## Crystals of two elements, calculated formation energy, density of states near the Fermi level and mean nearest-neighbour distance

The table lists the formation energy, density of states near the Fermi level and mean nearest-neighbour distance of 13 crystals of two elements, calculated with PBEsol in the unnamed code. The mean atomic mass is not a calculated result but follows from the formula.

```
crystal	structure	formation energy (eV/atom)	DOS within 0.2 eV of the Fermi level (states/eV per atom)	mean atomic mass (u)	mean nearest-neighbour distance (Å)
HfC	rock salt	-1.007	0.15	95	2.3034
Zn3In2	R-3m	0.096	0.28	85	2.6735
ZrPb2	Cmcm	-0.129	0.38	169	3.0781
Ag2Sn	antifluorite	0.137	0.38	111	2.7723
AlAs	rock salt	-0.236	0.39	51	2.6225
HfSn2	P6_222	-0.375	0.41	139	2.9771
NiS	R3m	-0.481	0.47	45	2.2101
Al3Ir2	P-3m1	-0.741	0.53	93	2.4967
FeN	zinc blende	-0.295	0.64	35	1.8078
Pd2W	I4/mmm	0.045	0.68	132	2.6979
MnNi	CsCl type	0.050	0.78	57	2.4842
Ta7Ir	Pm-3	-0.223	0.85	182	2.6440
Rh3Mo	Cu3Au type	-0.208	0.93	101	2.6942
```

The mean nearest-neighbour distance ranges from 1.8078 Å for FeN to 3.0781 Å for ZrPb2. Crystals with a higher mean atomic mass tend to have a larger mean nearest-neighbour distance. Ta7Ir and Ag2Sn run against this tendency: Ta7Ir has the higher mean atomic mass (182 u against 111 u), yet its mean nearest-neighbour distance is smaller (2.6440 Å against 2.7723 Å).